Crystals that contain copper: density, formation energy and volume per atom

The following 8 crystals that contain copper are listed with their density, formation energy and volume per atom, as calculated with MACE-MPA-0 in the program MACE. Unlike the other columns, the mean atomic mass is not calculated but taken from the formula of each crystal.

| crystal | structure | density (g/cm³) | formation energy (eV/atom) | mean atomic mass (u) | volume per atom (Å³) |
|---|---|---|---|---|---|
| Ti2Cr2CuAgS8 | Imm2 | 3.980 | −0.86 | 44.8 | 18.70 |
| Al7GaCu4 | R3m | 4.384 | −0.17 | 42.7 | 16.19 |
| LiIn2Cu3 | P-6m2 | 6.310 | 0.06 | 71.2 | 18.74 |
| AlCdCuO3 | P3m1 | 6.355 | −1.53 | 41.8 | 10.93 |
| Ti2InCu | I4/mmm | 6.700 | −0.09 | 68.5 | 16.98 |
| Zr3Al3Cu2Pt | P-62m | 7.231 | −0.65 | 75.2 | 17.27 |
| LiNi3Cu3Ge | Amm2 | 7.917 | −0.09 | 55.8 | 11.70 |
| Al2CuPtRu2 | P-4m2 | 8.473 | 0.17 | 85.8 | 16.81 |

There is a tendency for a higher mean atomic mass to go with a higher formation energy. Zr3Al3Cu2Pt and LiNi3Cu3Ge go against this tendency. The mean atomic mass of Zr3Al3Cu2Pt is higher (75.2 u against 55.8 u), while its formation energy is lower: −0.65 eV/atom against −0.09 eV/atom.